This table gives calculated work function, density of states near the Fermi level and mean nearest-neighbour distance for 11 films with (0001) faces. The calculations used LDA and were run in GPAW.

| crystal | crystal structure | film | work function (eV) | DOS within 0.2 eV of the Fermi level (states/eV per atom) | mean nearest-neighbour distance (Å) |
|---|---|---|---|---|---|
| Li(0001) | – | 10 Å, Li at the surface | 3.5 | 0.52 | 2.94 |
| LiAg(0001) | – | 10 Å, Ag at the surface | 4.4 | 0.35 | 2.63 |
| NbSi2(0001) | – | 9 Å, Nb at the surface | 4.2 | 0.77 | 2.55 |
| LiAu(0001) | – | 10 Å, Au at the surface | 4.8 | 0.34 | 2.55 |
| TaSi2(0001) | P6_222 | 4.4 Å | 4.6 | 0.61 | 2.54 |
| LiSc(0001) | – | 10 Å, Sc at the surface | 3.9 | 1.36 | 3.05 |
| In3Ni2(0001) | P-3m1 | 10.5 Å | 4.4 | 0.44 | 2.58 |
| NiCu(0001) | – | 8 Å, Cu at the surface | 5.3 | 1.19 | 2.42 |
| BaPb3(0001) | R-3m | 22.6 Å | 3.4 | 0.50 | 3.32 |
| Hf(0001) | P6/mmm | 16.2 Å | 3.5 | 0.77 | 2.84 |
| TaNbSi4(0001) | – | 9 Å, Ta at the surface | 4.4 | 0.78 | 2.56 |

There is a general tendency for the mean nearest-neighbour distance to be smaller when the work function is larger. The tendency does not hold for LiAg(0001) and NbSi2(0001): LiAg(0001) has the larger work function of the two, 4.4 eV against 4.2 eV, but its mean nearest-neighbour distance, 2.63 Å, is larger than that of NbSi2(0001), 2.55 Å.